## The minimum direct gap and electron affinity of films that contain zinc

For 7 films that contain zinc, we calculated the minimum direct gap and electron affinity with HSE06@PBE, using GPAW, and gathered the results in the table. Before these calculations, the structures had been relaxed with PBE.

| crystal | crystal structure | film | minimum direct gap (eV) | electron affinity (eV) |
|---|---|---|---|---|
| ZnCdHgTe3(010) | Imm2 | 9.2 Å | 1.7 | 3.832 |
| ZnTe(10-10) | wurtzite | 7.5 Å | 2.5 | 3.211 |
| MgZn5O6(10-10) | P31m | 14.8 Å | 3.0 | 4.663 |
| Zn6Cd2SeS7(11-20) | – | 8 Å, Se at the surface | 3.2 | 3.626 |
| Zn2SeS(11-20) | P3m1 | 7.9 Å | 3.3 | 3.419 |
| MgZnO2(010) | Pmc2_1 | 11.4 Å | 3.8 | 4.026 |
| MgZnF4(100) | P-42_1m | 4.7 Å | 7.1 | 3.768 |

No crystal in the table exceeds the minimum direct gap of MgZnF4(100), at 7.1 eV, and none falls below that of ZnCdHgTe3(010), at 1.7 eV. There is no clear trend linking electron affinity and minimum direct gap among these crystals. The 3 crystals that contain magnesium have a mean minimum direct gap of 4.6 eV, compared with 2.7 eV for the rest.